Below are 18 crystals of space group Imm2. For each, the volume per atom and density of states near the Fermi level were calculated with r2SCAN, using VASP.

| crystal | volume per atom (Å³) | DOS within 0.2 eV of the Fermi level (states/eV per atom) |
|---|---|---|
| Zr2NbCN2 | 11.906 | 0.31 |
| KRu2BiO6 | 12.127 | 0.29 |
| TiTaCo2Ru2 | 13.693 | 1.17 |
| ZrNbSnPbO6 | 14.141 | 0.25 |
| V2SeS | 14.319 | 0.81 |
| Ge2C | 15.017 | 0.03 |
| Ti2SeS | 16.024 | 0.17 |
| TiNbMo2 | 16.321 | 0.82 |
| Si2SnPbC2 | 17.395 | 0.27 |
| Hf2SeS | 18.141 | 0.06 |
| Sr2RuS2O2 | 18.296 | 0.42 |
| Zr2SeS | 19.028 | 0.08 |
| Si4Ge4SnC | 20.059 | 0.08 |
| GePb5C4 | 20.972 | 0.10 |
| BiAs3Te4Se2 | 27.326 | 0.48 |
| KLaAs | 31.536 | 0.49 |
| GeSnPb | 33.020 | 0.12 |
| RbLaAs | 33.800 | 0.58 |

No clear connection between the density of states near the Fermi level and the volume per atom can be seen here. We may divide the table into two groups. The 3 crystals that contain arsenic have a mean volume per atom of 30.887 Å³. The others have one of 17.364 Å³. Among these crystals, the volume per atom of RbLaAs is largest, namely 33.800 Å³. That of Zr2NbCN2 is smallest, namely 11.906 Å³. Going down the group in the series Ti2SeS 16.024 Å³, Zr2SeS 19.028 Å³, Hf2SeS 18.141 Å³, the volume per atom changes direction along the way.